# Crystals of four elements: mean nearest-neighbour distance, formation energy and density of states near the Fermi level

For 12 crystals of four elements, I calculated the mean nearest-neighbour distance, formation energy and density of states near the Fermi level with PBEsol in VASP. The results are in the table below.

```
crystal     structure  mean nearest-neighbour distance (Å)  formation energy (eV/atom)  DOS within 0.2 eV of the Fermi level (states/eV per atom)
Cs2InAgBr6     P4/mmm                                2.899                     -1.2606                                                       0.11
MgTaZnRe        F-43m                                2.731                      0.1366                                                       0.49
SrPd2BiAs        I4mm                                2.720                     -0.6518                                                       0.41
CuAg2PtSn2       Immm                                2.719                     -0.1069                                                       0.36
ZrHf2NbSi4       Pmm2                                2.656                     -0.5309                                                       0.45
TiTaNb2Ru4       Amm2                                2.655                     -0.3557                                                       0.93
InGeSbS4        I-4m2                                2.578                     -0.2984                                                       0.11
Ti2Mo2SiGe       P4mm                                2.563                     -0.5004                                                       0.68
ScHfTi2Si4         Pm                                2.510                     -0.8554                                                       0.47
ZrNi3Si3Ge         Pm                                2.339                     -0.5033                                                       0.38
Ta5AlSiC3         R3m                                2.293                     -0.6022                                                       0.34
TiCrCN            R3m                                2.047                     -0.8352                                                       0.75
```

The mean nearest-neighbour distance is 2.656 Å for ZrHf2NbSi4 and 2.655 Å for TiTaNb2Ru4, practically the same. The density of states near the Fermi level, by contrast, is 0.45 states/eV per atom and 0.93 states/eV per atom respectively. There is no evident connection between the mean nearest-neighbour distance and the density of states near the Fermi level among these crystals.

Calculations of this kind do not show whether all of these crystals can actually be made, and some of them exist only on paper.